Results on elastic constant C11, density, Young's modulus and Poisson's ratio for crystals of space group P-6m2

Listed here are 14 crystals of space group P-6m2 with their elastic constant C11, density, Young's modulus and Poisson's ratio, each obtained from a PET-MAD-S 1.6 calculation in UPET.

| crystal | C11 (GPa) | density (g/cm³) | Young's modulus (GPa) | Poisson's ratio |
|---|---|---|---|---|
| HfTaNb2N4 | 498.33 | 11.5 | 443.35 | 0.20 |
| Zr2W3N5 | 467.28 | 12.2 | 378.06 | 0.25 |
| Nb2Mo3N5 | 438.49 | 8.7 | 348.11 | 0.27 |
| Ta4NbC5 | 404.54 | 12.6 | 261.05 | 0.30 |
| Mo2SiP | 364.05 | 7.1 | 379.91 | 0.18 |
| VRuGe | 341.85 | 8.9 | 129.43 | 0.39 |
| Hf6AlSiC4 | 315.83 | 11.0 | 277.79 | 0.21 |
| ZrTi7S8 | 193.83 | 4.6 | 193.79 | 0.23 |
| La2TiS2N2 | 159.19 | 5.2 | 78.76 | 0.37 |
| Ba2AuPtAs2 | 114.86 | 8.5 | 76.40 | 0.28 |
| InCu2Sb | 112.79 | 8.1 | 70.66 | 0.36 |
| Sr2Ag2BiAs | 104.41 | 6.8 | 67.77 | 0.25 |
| InAg2Sb | 71.42 | 8.1 | 24.97 | 0.43 |
| Cs3Br2Cl | 16.13 | 3.5 | 14.07 | 0.31 |

For density, the range runs from 3.5 g/cm³ for Cs3Br2Cl up to 12.6 g/cm³ for Ta4NbC5. As a rule, a higher density goes along with a higher elastic constant C11 in this table. For InAg2Sb and ZrTi7S8, things go the other way: InAg2Sb leads in density with 8.1 g/cm³ against 4.6 g/cm³, but its elastic constant C11 is lower, at 71.42 GPa compared with 193.83 GPa. Of the crystals listed, 3 contain niobium. Their mean density is 10.9 g/cm³, while the remaining ones average 7.6 g/cm³.